# Crystals that contain oxygen and their density of states near the Fermi level and net spin moment per atom

This table covers 10 crystals that contain oxygen. For each crystal it gives the density of states near the Fermi level and net spin moment per atom. The values come from calculations with PBE in SIESTA 5.4.2. Before these calculations, all structures were relaxed with PBEsol.

```json
[
  {"crystal": "CdCu4O5 (Cm)", "DOS within 0.2 eV of the Fermi level (states/eV per atom)": 0.96, "net moment per atom (μB)": 0.0},
  {"crystal": "SrCoO3 (cubic perovskite)", "DOS within 0.2 eV of the Fermi level (states/eV per atom)": 0.64, "net moment per atom (μB)": 0.5},
  {"crystal": "Sr2CrCoO6 (P4/mmm)", "DOS within 0.2 eV of the Fermi level (states/eV per atom)": 0.58, "net moment per atom (μB)": 0.4},
  {"crystal": "ZrTi2PbO6 (P4/mmm)", "DOS within 0.2 eV of the Fermi level (states/eV per atom)": 0.51, "net moment per atom (μB)": 0.1},
  {"crystal": "V3AlO6 (Pm)", "DOS within 0.2 eV of the Fermi level (states/eV per atom)": 0.49, "net moment per atom (μB)": 0.5},
  {"crystal": "SrHfFe2O6 (R32)", "DOS within 0.2 eV of the Fermi level (states/eV per atom)": 0.42, "net moment per atom (μB)": 0.6},
  {"crystal": "Sr2NbRuO6 (P4/mmm)", "DOS within 0.2 eV of the Fermi level (states/eV per atom)": 0.30, "net moment per atom (μB)": 0.0},
  {"crystal": "HfRuSnPbO6 (F-43m)", "DOS within 0.2 eV of the Fermi level (states/eV per atom)": 0.29, "net moment per atom (μB)": 0.2},
  {"crystal": "La2AlFeO6 (P4/mmm)", "DOS within 0.2 eV of the Fermi level (states/eV per atom)": 0.25, "net moment per atom (μB)": 0.2},
  {"crystal": "Sr2CrWO6 (Fm-3m)", "DOS within 0.2 eV of the Fermi level (states/eV per atom)": 0.15, "net moment per atom (μB)": 0.2}
]
```

The density of states near the Fermi level ranges from 0.15 states/eV per atom for Sr2CrWO6 to 0.96 states/eV per atom for CdCu4O5. The density of states near the Fermi level does not tell us much about the net spin moment per atom here.